This table covers 13 crystals of space group P3m1. For each, it gives the density of states near the Fermi level and mean nearest-neighbour distance. We calculated them with PBEsol in VASP.

<table>
<tr><th>crystal</th><th>DOS within 0.2 eV of the Fermi level (states/eV per atom)</th><th>mean nearest-neighbour distance (Å)</th></tr>
<tr><td>HfCrCN</td><td>0.40</td><td>2.107</td></tr>
<tr><td>Ga3AsN2</td><td>0.14</td><td>2.052</td></tr>
<tr><td>CoNiPtSi6</td><td>0.20</td><td>2.311</td></tr>
<tr><td>Ti4Ge2SnC3</td><td>0.54</td><td>2.114</td></tr>
<tr><td>SrCa2CO</td><td>0.92</td><td>2.402</td></tr>
<tr><td>ZrNb3C2N2</td><td>0.39</td><td>2.210</td></tr>
<tr><td>InBP2</td><td>0.14</td><td>2.123</td></tr>
<tr><td>HfTi2MoN4</td><td>0.57</td><td>2.129</td></tr>
<tr><td>InAg</td><td>0.32</td><td>2.895</td></tr>
<tr><td>SnPbSeS</td><td>0.08</td><td>2.859</td></tr>
<tr><td>ZrHfTaN3</td><td>0.35</td><td>2.217</td></tr>
<tr><td>Ti2Sn2Pb3C3</td><td>0.75</td><td>2.324</td></tr>
<tr><td>Co5CuAg2</td><td>0.83</td><td>2.478</td></tr>
</table>

Of all crystals here, SrCa2CO has the highest density of states near the Fermi level, with 0.92 states/eV per atom. At the other end is SnPbSeS, with 0.08 states/eV per atom. The density of states near the Fermi level and the mean nearest-neighbour distance appear unrelated in this table. The 5 crystals that contain carbon have a mean density of states near the Fermi level of 0.60 states/eV per atom. The others have a mean of 0.33 states/eV per atom.